# Films with (110) faces and their computed mean nearest-neighbour distance and surface energy

For 12 films with (110) faces, we calculated mean nearest-neighbour distance and surface energy with MACE-MPA-0 as implemented in MACE 0.3.16, and the results are collected below.

| crystal | crystal structure | film | mean nearest-neighbour distance (Å) | surface energy (J/m²) |
|---|---|---|---|---|
| HgTe(110) | zinc blende | 9.2 Å | 2.81 | 0.097 |
| ZrWTe8(110) | P422 | 13.7 Å | 2.85 | 0.133 |
| FeCo2Si(110) | Heusler | 7.9 Å | 2.39 | 2.061 |
| ScN(110) | rock salt | 9.5 Å | 2.11 | 2.488 |
| Fe2Ni3(110) | I4/mmm | 3.5 Å | 2.41 | 2.113 |
| NbAlCo2(110) | P4/mmm | 4.0 Å | 2.47 | 1.960 |
| InN(110) | zinc blende | 3.5 Å | 2.09 | 0.990 |
| MgCdSe2(110) | I-42d | 4.2 Å | 2.54 | 0.297 |
| Li2PtSb(110) | F-43m | 9.0 Å | 2.64 | 0.599 |
| ZnTe(110) | zinc blende | 6.5 Å | 2.64 | 0.212 |
| Al2CoRh(110) | P4/mmm | 8.3 Å | 2.47 | 1.945 |
| SiO2(110) | rutile | 6.0 Å | 1.71 | 0.764 |

For most of these crystals, a higher surface energy goes along with a smaller mean nearest-neighbour distance. The tendency does not hold for Fe2Ni3(110) and SiO2(110). The surface energy is 2.113 J/m² for Fe2Ni3(110) and 0.764 J/m² for SiO2(110), while the mean nearest-neighbour distance is 2.41 Å and 1.71 Å respectively, so the mean nearest-neighbour distance of Fe2Ni3(110) is larger. The mean nearest-neighbour distance runs from 1.71 Å for SiO2(110) up to 2.85 Å for ZrWTe8(110).